**Calculated transverse speed of sound, volume per atom and Young's modulus for crystals that contain cadmium**

For 21 crystals that contain cadmium, the transverse speed of sound, volume per atom and Young's modulus were calculated with PBE. The calculations were done in GPAW. The table shows the results.

```
crystal,structure,transverse speed of sound (km/s),volume per atom (Å³),Young's modulus (GPa)
InCd3,Cu3Au type,0.718,23.605,12
ZnCd,WC type,1.208,19.076,31
CdPb2As2,Cmc2_1,1.276,28.581,34
CsCdIF2,Pmmm,1.496,27.741,29
CdHgSeS,Pmm2,1.557,28.289,41
CdTe,zinc blende,1.577,35.860,37
Cd4Te3Se,P-43m,1.593,34.219,37
Cd2Hg2SeS3,Pmm2,1.614,27.366,43
Cd2TeSe,P-4m2,1.617,32.631,38
Cd4TeSe3,P-43m,1.648,31.073,40
Cd4Te2SeS,Pmm2,1.656,31.594,39
CdSe,zinc blende,1.690,29.563,41
Ga2CdTe4,I-4,1.697,33.509,39
In2CdSe4,spinel,1.720,27.476,45
ZnCdTe2,Pmc2_1,1.757,32.472,45
ZnCdTe2,I-42d,1.787,32.403,46
CdS,zinc blende,1.956,25.880,48
Cd2SnO4,spinel,2.294,14.331,97
ZnCdSn2O6,R3,2.339,12.603,101
NaLi5CdCl8,Immm,2.375,19.926,36
Li4Zn3CdAs4,P-43m,2.789,18.579,90
```

Li4Zn3CdAs4 has a transverse speed of sound of 2.789 km/s. This is the highest transverse speed of sound in the table. InCd3 has the lowest transverse speed of sound, at 0.718 km/s. Most crystals with a higher transverse speed of sound also show a higher Young's modulus. This does not have to hold for every pair.

Comparing NaLi5CdCl8 and Cd2Hg2SeS3 shows an exception. The transverse speed of sound is higher for NaLi5CdCl8 (2.375 km/s) than for Cd2Hg2SeS3 (1.614 km/s). The Young's modulus, however, is lower for NaLi5CdCl8 (36 GPa) than for Cd2Hg2SeS3 (43 GPa). The crystals CdS 1.956 km/s, CdSe 1.690 km/s, CdTe 1.577 km/s differ in only one element. This element moves down the group, and the transverse speed of sound decreases each time.